The table lists the density, effective electron mass, volume per atom and minimum direct gap of 19 crystals that contain zirconium, calculated with PBE in VASP 6.6.1.

```
crystal,structure,density (g/cm³),electron mass (mₑ),volume per atom (Å³),minimum direct gap (eV)
MgZrSeC,P3m1,3.8,0.98,22.289,1.17
La2ZrS2N2,P-6m2,5.3,0.30,20.724,0.39
BaZrAl2S6,I-42m,3.9,0.65,20.229,0.48
Sc2ZrS2N2,P-6m2,3.8,0.82,17.138,0.76
BaSrZr2O6,Imm2,5.7,0.67,14.712,3.55
ZrSiPb2O6,Amm2,7.5,0.33,13.876,2.39
Zr2SnN4,Imma,6.1,0.33,13.795,1.45
ZrMo2O8,C2/c,4.6,1.64,13.509,2.97
ZrTi3O8,C222,4.0,0.68,12.422,2.23
ZrSi2C3,P6_3mc,4.1,0.50,12.393,0.67
ZrTi2GeO8,P2,4.4,1.09,12.249,2.67
Sc2ZrGeO7,Cmc2_1,4.5,2.41,12.216,1.86
ZrSnO4,Pc,6.2,0.53,12.194,2.90
Zr3Si3N8,C2,4.6,0.73,12.095,1.62
ZrHfGe2O8,Cmm2,6.6,0.45,11.316,2.31
ZrHf3O8,Amm2,9.2,0.93,11.304,4.47
ZrTa2GeO8,P-4m2,8.0,0.77,11.279,0.93
Zr3HfO8,R-3m,7.2,0.89,11.098,3.69
Zr3Hf2O10,I4/mmm,7.9,0.90,11.053,3.49
```

With a volume per atom of 12.422 Å³ for ZrTi3O8 and 12.194 Å³ for ZrSnO4, the two are close, yet their densities differ: 4.0 g/cm³ against 6.2 g/cm³. There is a tendency for the density to be lower when the volume per atom is larger. The tendency does not hold for ZrSiPb2O6 and Zr3Si3N8. Although ZrSiPb2O6 has a larger volume per atom (13.876 Å³ against 12.095 Å³), its density of 7.5 g/cm³ is higher than the 4.6 g/cm³ of Zr3Si3N8. Density is mean atomic mass over volume per atom. For ZrSiPb2O6 the volume per atom is larger than for Zr3Si3N8, but the mean atomic mass of 63.0 u against 33.6 u is higher by more, so ZrSiPb2O6 is denser.